Each row gives mean nearest-neighbour distance and ionisation energy for one of 9 films that contain sulfur. The values come from LDA calculations in CP2K.

```
crystal         crystal structure                   film  mean nearest-neighbour distance (Å)  ionisation energy (eV)
Si3S2O4(100)                    –  8 Å, S at the surface                               1.7151                     6.7
SnSO(001)                   P2_13                  5.7 Å                               2.1438                     6.0
ZnS(10-10)               wurtzite                 13.1 Å                               2.2585                     5.9
Hg2TeS(11-20)                 R3m                  4.4 Å                               2.5299                     5.4
NaBiS2(11-20)                R-3m                  4.0 Å                               2.5544                     4.9
GeSnTeS(11-20)                R3m                  8.3 Å                               2.5560                     4.9
CdBiS2Cl(001)                Pnma                  6.3 Å                               2.5929                     5.6
Cd2HgTe2S(010)               Imm2                  4.5 Å                               2.5982                     5.3
BiSbTe2S(010)                  Pm                  6.3 Å                               2.7143                     5.0
```

For BiSbTe2S(010) the mean nearest-neighbour distance is 2.7143 Å, the largest value here. For Si3S2O4(100) it is 1.7151 Å, the smallest value. In most cases, the crystal with the higher ionisation energy has the smaller mean nearest-neighbour distance. Compare Cd2HgTe2S(010) with NaBiS2(11-20). The ionisation energy is 5.3 eV for Cd2HgTe2S(010) and 4.9 eV for NaBiS2(11-20). The mean nearest-neighbour distance is 2.5982 Å for Cd2HgTe2S(010) and 2.5544 Å for NaBiS2(11-20), so Cd2HgTe2S(010) has the larger mean nearest-neighbour distance despite its higher ionisation energy.